Here you find calculated elastic constant C33 and lattice parameter c for 9 crystals of space group P4mm that contain arsenic. The method is PET-MAD-S 1.6, and the program is UPET 0.3.1.

| crystal | C33 (GPa) | c (Å) |
|---|---|---|
| CsY2AsC | 30.04 | 7.63 |
| BaCd2AsP | 58.39 | 7.46 |
| BaZn2AsP | 78.35 | 7.29 |
| La2AsClF2 | 108.96 | 6.94 |
| Ag4SbAs | 115.58 | 6.82 |
| BaSn2AsP | 49.35 | 6.53 |
| AlAg2Ir2As | 207.26 | 6.20 |
| AlPd2Ir2As | 307.93 | 6.08 |
| Cu4SbAs | 176.01 | 5.94 |

Crystals with a higher elastic constant C33 tend to have a smaller lattice parameter c. Not all crystals follow it. BaZn2AsP has a higher elastic constant C33 than BaSn2AsP, 78.35 GPa versus 49.35 GPa. Its lattice parameter c, however, is larger: 7.29 Å versus 6.53 Å. AlPd2Ir2As has the highest elastic constant C33 in the table, with 307.93 GPa. CsY2AsC has the lowest elastic constant C33, with 30.04 GPa. Of the crystals listed, 3 contain phosphorus. Their elastic constant C33 averages 62.03 GPa, against 157.63 GPa for the others.